Calculated values (PBEsol, the unnamed code) of the density of states near the Fermi level and distance to the site's neighbours are listed for 8 point defects in crystals that contain tin.

```
crystal,crystal structure,defect,DOS within 0.4 eV of the Fermi level (states/eV per atom),mean distance to neighbours (Å)
SiSn,R3m,6.25% Ga,0.104,2.534
Sn,diamond,"B-doped, cell of 32 atoms",0.117,2.322
Si3GeSn4,R3m,"B-doped, +1% biaxial strain in the (0001) plane, cell of 32 atoms",0.175,2.248
Cu3Sn,P6_3/mmc,"Au-doped, cell of 24 atoms",0.259,2.755
Y2Al3SiSn,Cm,"In-doped, cell of 28 atoms",0.326,2.917
Pd9Sn2Bi,P4/mmm,"Pb-doped, cell of 24 atoms",0.348,2.844
MgAu2Sn2Pb,R3m,"Bi-doped, cell of 24 atoms",0.380,3.229
Au5Sn,R32,25% Rh,0.381,2.862
```

Distance to the site's neighbours: maximum 3.229 Å (Bi-doped MgAu2Sn2Pb), minimum 2.248 Å (B-doped Si3GeSn4). Crystals with a larger distance to the site's neighbours mostly have a higher density of states near the Fermi level as well. SiSn with 6.25% Ga and B-doped Si3GeSn4 go against this. SiSn with 6.25% Ga has the larger distance to the site's neighbours (2.534 Å against 2.248 Å), yet its density of states near the Fermi level is lower: 0.104 states/eV per atom against 0.175 states/eV per atom.